Calculated ionisation energy and electron affinity for films that contain aluminium

This table covers 10 films that contain aluminium. The columns give ionisation energy and electron affinity, calculated with PBE+D3(BJ) using CP2K. The geometries used here were relaxed with LDA first.

| crystal | crystal structure | film | ionisation energy (eV) | electron affinity (eV) |
|---|---|---|---|---|
| LuAl3O6(0001) | – | 9 Å, Lu at the surface | 1.80 | 0.590 |
| Al2O3(0001) | – | 9 Å, Al at the surface | 6.35 | 1.402 |
| Al3GaO6(0001) | – | 9 Å, Ga at the surface | 6.23 | 2.197 |
| Al3InO6(0001) | – | 9 Å, In at the surface | 4.32 | 2.327 |
| La2AlGaO6(11-20) | R-3 | 5.4 Å | 5.86 | 2.450 |
| AlN(110) | zinc blende | 9.2 Å | 5.56 | 2.769 |
| Al4C3(11-20) | R-3m | 6.6 Å | 4.63 | 3.215 |
| NaAlSi(100) | – | 8 Å, Al at the surface | 3.31 | 3.224 |
| GaAlAs2(010) | Cm | 4.0 Å | 5.48 | 3.551 |
| Al3GaSbAs3(010) | Cm | 6.1 Å | 5.16 | 5.033 |

For the ionisation energy, LuAl3O6(0001) marks the low end of the table and Al2O3(0001) the high end. The electron affinity and the ionisation energy show no clear relation in this table. Averaged over the 4 crystals that contain gallium, the ionisation energy is 5.68 eV. The remaining crystals give 4.33 eV.